# Layer spacing, effective electron mass and effective hole mass calculated for sheets that contain tellurium

For 8 sheets that contain tellurium, the layer spacing, effective electron mass and effective hole mass were calculated with PBE+D3(BJ) using VASP 6.6.1 and are given below.

```
crystal           form  layer spacing (Å)  electron mass (mₑ)  hole mass (mₑ)
GaTe          3 layers             8.2979               0.262             1.0
CrSiTe3       2 layers             6.6926               0.613             0.3
Sb2Te2O       2 layers             5.7167               1.086             0.4
Bi2Sb2Te3Se3  2 layers             9.8138               0.108             0.3
Bi2Sb2Te3S3   2 layers             9.8744               0.124             0.5
Bi2Sb2Te4SeS  2 layers             9.8459               0.110             0.4
Bi3SbTe5Se    2 layers            10.0685               0.096             0.3
MoTeSe        4 layers             6.5957               0.573             0.7
```

- In general, the effective electron mass is smaller where the layer spacing is larger.
- Bi2Sb2Te3S3 and Bi2Sb2Te3Se3 run against this tendency. The layer spacing is 9.8744 Å for Bi2Sb2Te3S3 and 9.8138 Å for Bi2Sb2Te3Se3, but the effective electron mass of Bi2Sb2Te3S3, 0.124 mₑ, is larger than that of Bi2Sb2Te3Se3, 0.108 mₑ.
- Averaged over the 4 crystals that contain bismuth, the layer spacing is 9.9007 Å, compared with 6.8257 Å for the rest.